### Films with (010) faces: work function, band gap and mean nearest-neighbour distance

Each of the 9 films with (010) faces in the table was calculated with PBEsol in GPAW, and the rows give the resulting work function, band gap and mean nearest-neighbour distance.

| crystal | crystal structure | film | work function (eV) | band gap (eV) | mean nearest-neighbour distance (Å) |
|---|---|---|---|---|---|
| Si2Ge2SnC(010) | Imm2 | 7.7 Å | 4.96 | 0.000 | 2.235 |
| AlRu3(010) | Immm | 8.6 Å | 4.86 | 0.000 | 2.569 |
| MoAsP(010) | Cmc2_1 | 22.9 Å | 4.79 | 0.000 | 2.363 |
| Si2GeC(010) | Cm | 5.2 Å | 4.67 | 0.000 | 2.011 |
| PdGe(010) | Pnma | 7.2 Å | 4.59 | 0.000 | 2.455 |
| VW2Si6(010) | Immm | 3.9 Å | 4.43 | 0.000 | 2.487 |
| MoSiGe(010) | Fdd2 | 4.4 Å | 4.41 | 0.000 | 2.518 |
| MgIn2Pb3(010) | – | 10 Å, Mg at the surface | 3.72 | 0.000 | 3.124 |
| Ca2AgGe(010) | Amm2 | 5.8 Å | 3.11 | 0.000 | 2.853 |

The largest mean nearest-neighbour distance in this set belongs to MgIn2Pb3(010) (3.124 Å) and the smallest to Si2GeC(010) (2.011 Å). The mean nearest-neighbour distance and the work function move mostly in opposite directions: a larger mean nearest-neighbour distance usually goes with a smaller work function. The mean nearest-neighbour distance of AlRu3(010) is larger than that of PdGe(010), 2.569 Å compared with 2.455 Å, and still its work function is larger: 4.86 eV for AlRu3(010), 4.59 eV for PdGe(010).